## Ionisation energy, band gap and electron affinity: results for films that contain zinc

This table covers 7 films that contain zinc. Listed are ionisation energy, band gap and electron affinity, calculated at the LDA level with VASP. Crystal structures were relaxed beforehand with r2SCAN.

```
crystal,crystal structure,film,ionisation energy (eV),band gap (eV),electron affinity (eV)
SrZn2N2(11-20),P-3m1,3.6 Å,3.5,0.46,3.0
MgZn2Te3(100),Imm2,4.4 Å,5.8,2.46,3.3
MgZnO2(110),P4/mmm,8.5 Å,4.9,1.28,3.6
MgZnTe2(11-20),R3m,8.8 Å,5.7,1.96,3.7
MgZn2N2(11-20),P-3m1,9.9 Å,4.7,0.45,4.2
ZnCu2GeSe2S2(010),Pmn2_1,13.2 Å,5.1,0.58,4.6
ZnHgSe2(11-20),P3m1,8.3 Å,5.9,1.14,4.7
```

In most pairs of crystals, the one with the higher ionisation energy also has the larger band gap. ZnHgSe2(11-20) and MgZnTe2(11-20) run against this tendency. ZnHgSe2(11-20) has the higher ionisation energy, 5.9 eV against 5.7 eV, yet its band gap is smaller: 1.14 eV against 1.96 eV. The 4 crystals that contain magnesium have a mean band gap of 1.54 eV. The others average 0.73 eV.